# Table of density, c-axis product of resistivity and mean free path, formation energy and volume per atom for crystals that contain cobalt

The table contains 8 crystals that contain cobalt. For each crystal it shows the density, c-axis product of resistivity and mean free path, formation energy and volume per atom, calculated with PBE in VASP 6.6.1.

| crystal | structure | density (g/cm³) | c-axis product of resistivity and mean free path (×10⁻¹⁶ Ω m²) | formation energy (eV/atom) | volume per atom (Å³) |
|---|---|---|---|---|---|
| FeCo3 | P-3m1 | 8.7 | 5.97 | 0.046 | 11.07 |
| CoNi2Pd | I4/mmm | 9.7 | 7.37 | 0.044 | 12.11 |
| Co3Ir | P-6m2 | 12.6 | 8.06 | 0.059 | 12.12 |
| CoNiCuPt | P4mm | 12.5 | 10.53 | 0.015 | 12.48 |
| Co2NiAg | P4/mmm | 9.4 | 5.50 | 0.328 | 12.62 |
| Al2CoCuRu2 | P4/mmm | 8.2 | 12.75 | -0.238 | 12.79 |
| CoCuAgIr | P3m1 | 12.5 | 12.93 | 0.181 | 14.03 |
| CoCuSnBi | P3m1 | 9.7 | 20.12 | 0.078 | 19.32 |

In general, the c-axis product of resistivity and mean free path is larger where the volume per atom is larger, although there are exceptions. Co2NiAg and CoNi2Pd do not follow this tendency. Co2NiAg has the larger volume per atom (12.62 Å³ against 12.11 Å³), but its c-axis product of resistivity and mean free path is smaller (5.50 ×10⁻¹⁶ Ω m² against 7.37 ×10⁻¹⁶ Ω m²). Averaged over the 4 crystals that contain copper, the c-axis product of resistivity and mean free path is 14.08 ×10⁻¹⁶ Ω m². Averaged over the rest, it is 6.72 ×10⁻¹⁶ Ω m².

Some of these crystals exist only on paper. Calculations like these do not show which of them can be made.